For 8 crystals that contain tellurium we tabulate the minimum direct gaps. These are computed results, obtained with PBE using CP2K. Unlike the other columns, the mean atomic mass is fixed by the formula and was not computed.

| crystal | minimum direct gap (eV) | mean atomic mass (u) |
|---|---|---|
| Sc4GeSnTe8 (C222) | 0.28 | 99.4 |
| Pb6Te5O (C2/m) | 0.55 | 158.1 |
| Ge5Te3SeS (Cm) | 0.67 | 85.7 |
| Mg2Zn5CdTe8 (R3m) | 0.89 | 94.3 |
| ZrAg2PbTe4 (Cmm2) | 1.12 | 128.1 |
| LiGaTe2 (I-42d) | 1.52 | 83.0 |
| KLuTeS (R3m) | 2.05 | 93.4 |
| Li2Te (antifluorite) | 3.10 | 47.2 |

The mean atomic mass and the minimum direct gap tend to move in opposite directions: a higher mean atomic mass mostly goes with a smaller minimum direct gap. Compare ZrAg2PbTe4 with Ge5Te3SeS. The mean atomic mass is 128.1 u for ZrAg2PbTe4 and 85.7 u for Ge5Te3SeS, so ZrAg2PbTe4 has the higher mean atomic mass, but its minimum direct gap is larger: 1.12 eV against 0.67 eV. Of the crystals listed, Li2Te has the largest minimum direct gap (3.10 eV) and Sc4GeSnTe8 the smallest (0.28 eV). The mean atomic mass hardly separates Mg2Zn5CdTe8 (94.3 u) from KLuTeS (93.4 u). The minimum direct gap, by contrast, does: 0.89 eV against 2.05 eV.